### Volumes per atom of crystals of space group R-3m that contain hydrogen from calculation

For 14 crystals of space group R-3m that contain hydrogen, the volumes per atom given below were calculated with PBE using VASP. The mean atomic mass needs no calculation beyond the formula itself.

\begin{tabular}{lrr}
\hline
crystal & mean atomic mass (u) & volume per atom (Å³) \\
\hline
Tl3H2 & 123.0 & 22.03 \\
Li2H5 & 2.7 & 5.65 \\
LiH2 & 3.0 & 6.80 \\
ZrH & 46.1 & 12.10 \\
RbH2 & 29.2 & 21.20 \\
SnH & 59.9 & 15.45 \\
CdH & 56.7 & 13.86 \\
KH2 & 13.7 & 18.06 \\
CdH2 & 38.1 & 13.85 \\
WHCl6 & 49.7 & 30.94 \\
NaH2 & 8.3 & 11.57 \\
SmHf2H & 127.1 & 20.77 \\
BeH2 & 3.7 & 11.36 \\
Ti3H2 & 29.1 & 10.90 \\
\hline
\end{tabular}

Comparing any two crystals, the one with the larger volume per atom usually has the higher mean atomic mass too. RbH2 and CdH go against this tendency: RbH2 has the larger volume per atom (21.20 Å³ against 13.86 Å³), yet its mean atomic mass, 29.2 u, is lower than that of CdH, 56.7 u. The volume per atom ranges from 5.65 Å³ for Li2H5 to 30.94 Å³ for WHCl6. One element descends its group in the series LiH2 6.80 Å³, NaH2 11.57 Å³, KH2 18.06 Å³, RbH2 21.20 Å³, and the volume per atom becomes larger at each step.